## Calculated values: density and volume per atom of crystals of space group R-3m

This table gives calculated density and volume per atom for 13 crystals of space group R-3m. The calculations used PBE and were run in VASP 6.6.1. Values of the mean atomic mass come from the chemical formula alone and are not outputs of the calculations.

| crystal | density (g/cm³) | mean atomic mass (u) | volume per atom (Å³) |
|---|---|---|---|
| SiTe4H | 6.35 | 89.92 | 23.51 |
| KTmI4 | 4.79 | 119.27 | 41.35 |
| ZnSe2 | 5.91 | 74.44 | 20.90 |
| Li2ScS2 | 2.51 | 24.59 | 16.25 |
| ScB2N3 | 2.33 | 18.10 | 12.88 |
| Ti4W | 7.39 | 75.06 | 16.86 |
| Li3ZrN2 | 2.69 | 23.34 | 14.39 |
| Hf | 13.14 | 178.49 | 22.56 |
| Mg3ZrN3 | 3.87 | 29.45 | 12.64 |
| KCa | 1.23 | 39.59 | 53.45 |
| TiNb2Te4 | 5.41 | 106.30 | 32.62 |
| GaAlN2 | 5.70 | 31.18 | 9.08 |
| RbH2 | 2.28 | 29.16 | 21.20 |

As a rule, though with some exceptions, the density is higher for crystals whose mean atomic mass is higher. The tendency does not hold for KCa and Li3ZrN2: KCa has the higher mean atomic mass of the two, 39.59 u against 23.34 u, but its density, 1.23 g/cm³, is lower than that of Li3ZrN2, 2.69 g/cm³. Because density is mean atomic mass divided by volume per atom, heavier atoms can be outweighed by a larger volume. This is the case for KCa, whose atoms take up 53.45 Å³ each against 14.39 Å³ in Li3ZrN2, making it the less dense crystal. The highest density belongs to Hf (13.14 g/cm³), the lowest to KCa (1.23 g/cm³). In most cases, PBE slightly overestimates volumes and therefore slightly underestimates densities.